**Maximum gap near the Fermi level and maximum atomic spin moment in point defects in crystals that contain silicon**

The table below lists the maximum gap near the Fermi level and maximum atomic spin moment of 20 point defects in crystals that contain silicon. I calculated all values with HSE06 in VASP. The atomic positions and cells had been relaxed with r2SCAN before I ran these calculations.

| crystal | crystal structure | defect | max. gap near the Fermi level (eV) | max. spin moment of an atom (μB) |
|---|---|---|---|---|
| HfSi2SnO8 | I-4m2 | 25% In | 3.7 | 0.12 |
| BeAg2SiS4 | I-4 | Sb-doped, cell of 40 atoms | 1.2 | 0.14 |
| Si4GeSnC4 | I-4 | Ga-doped, cell of 40 atoms | 1.1 | 0.17 |
| GeSiC2 | P-4m2 | B-doped, cell of 32 atoms | 1.4 | 0.22 |
| Si | diamond | F-doped, cell of 32 atoms | 0.6 | 0.24 |
| SnSiO4 | C222_1 | Sb-doped, cell of 24 atoms | 1.9 | 0.24 |
| Cd2Si2As3P | C2 | Ge-doped, cell of 32 atoms | 0.9 | 0.24 |
| MgCu2SiS4 | Pmn2_1 | Cl-doped, cell of 32 atoms | 1.6 | 0.28 |
| Si3N4 | Fd-3m | 3.12% C | 3.3 | 0.29 |
| Y2Si2O7 | C2/m | Sr-doped, cell of 33 atoms | 5.8 | 0.29 |
| SiGe3O8 | P2 | In-doped, cell of 24 atoms | 3.2 | 0.32 |
| SiBiTe3 | – | Te-on-Bi antisite, sheet, cell of 30 atoms | 1.1 | 0.33 |
| Tl2HgSiTe4 | I-42m | H interstitial, cell of 33 atoms | 0.4 | 0.33 |
| MgSiO3 | Cmcm | 25% Bi | 3.1 | 0.42 |
| Hf2Si3C5 | R3m | V-doped, cell of 30 atoms | 0.3 | 0.58 |
| Si2Ge3SnN8 | Pm | Ge vacancy (site 3 of 3), cell of 27 atoms | 0.7 | 0.63 |
| ZnAg2SiO4 | Pc | Cu-doped, cell of 32 atoms | 2.1 | 0.77 |
| Si2SnN4 | Pm | Cr-doped, cell of 28 atoms | 2.3 | 1.91 |
| SiC | P6_3mc | Cr-doped, cell of 48 atoms | 2.5 | 2.14 |
| BaSi2 | Pnma | Mn-doped, cell of 24 atoms | 0.5 | 4.23 |

In this table I find no clear connection between the maximum atomic spin moment and the maximum gap near the Fermi level. If I sort the table by maximum atomic spin moment, Mn-doped BaSi2 comes out on top at 4.23 μB and HfSi2SnO8 with 25% In at the bottom at 0.12 μB.